# Calculated density, bulk modulus and mean nearest-neighbour distance of crystals that contain cerium

Below are the density, bulk modulus and mean nearest-neighbour distance of 8 crystals that contain cerium. They come from PBE calculations in GPAW 26.7.0.

| crystal | structure | density (g/cm³) | bulk modulus (GPa) | mean nearest-neighbour distance (Å) |
|---|---|---|---|---|
| CeMg | CsCl type | 4.809 | 33.01 | 3.3286 |
| CeZr3 | Cu3Au type | 7.058 | 74.01 | 3.2529 |
| CeS | rock salt | 6.201 | 85.85 | 2.8461 |
| CeCuAgGe2 | I-4m2 | 7.868 | 87.75 | 2.6639 |
| BaCeO2F2 | R3m | 5.722 | 91.32 | 2.3534 |
| CeO2 | rutile | 5.920 | 131.13 | 2.2722 |
| CeB6 | Pm-3m | 4.876 | 171.80 | 1.8343 |
| CeO2 | fluorite | 6.984 | 174.06 | 2.3686 |

Mean nearest-neighbour distance and bulk modulus mostly run in opposite directions. A larger mean nearest-neighbour distance usually comes with a lower bulk modulus. CeO2 (fluorite) and CeO2 (rutile) go against this trend. The mean nearest-neighbour distance of CeO2 (fluorite) is larger (2.3686 Å against 2.2722 Å). Yet its bulk modulus is higher: 174.06 GPa against 131.13 GPa. The bulk modulus is highest for CeO2 (fluorite), at 174.06 GPa, and lowest for CeMg, at 33.01 GPa.